The values in this table are maximum zone-centre phonon frequency without LO shift and transverse speed of sound for 9 crystals that contain gallium, calculated in UPET 0.3.1 at the PET-MAD-S 1.6 level.

| crystal | structure | max. phonon at Γ, no LO shift (cm⁻¹) | transverse speed of sound (km/s) |
|---|---|---|---|
| VGaSb4Se10 | Cm | 343 | 1.50 |
| Na6ZnGa2 | R-3m | 245 | 1.90 |
| ScGaAs2 | R-3m | 222 | 2.07 |
| Ga6Sb3AsP2 | Pm | 335 | 2.67 |
| GaIn2P3 | I-4m2 | 345 | 2.86 |
| GaIn3N4 | Pm | 623 | 3.08 |
| Ga5AsN4 | I-4m2 | 646 | 3.34 |
| Al3GaIn2P6 | Cm | 429 | 3.37 |
| Y2GaBP4 | Pm | 696 | 3.63 |

The transverse speed of sound and the maximum zone-centre phonon frequency without LO shift broadly move together here. A higher transverse speed of sound usually means a higher maximum zone-centre phonon frequency without LO shift, though not in every case. ScGaAs2 and VGaSb4Se10 are a case where the trend breaks. Although ScGaAs2 has the higher transverse speed of sound, at 2.07 km/s versus 1.50 km/s, its maximum zone-centre phonon frequency without LO shift is lower, at 222 cm⁻¹ versus 343 cm⁻¹. Among the crystals, 4 contain phosphorus. Their average transverse speed of sound is 3.13 km/s, against 2.38 km/s for the rest of the table. A similar transverse speed of sound does not mean a similar maximum zone-centre phonon frequency without LO shift. Ga5AsN4 has 3.34 km/s and Al3GaIn2P6 has 3.37 km/s, yet the maximum zone-centre phonon frequencies without LO shift are 646 cm⁻¹ and 429 cm⁻¹. The transverse speed of sound is highest for Y2GaBP4, with 3.63 km/s, and lowest for VGaSb4Se10, with 1.50 km/s.

These calculations do not show which of the crystals can be made in practice, and some are known only on paper.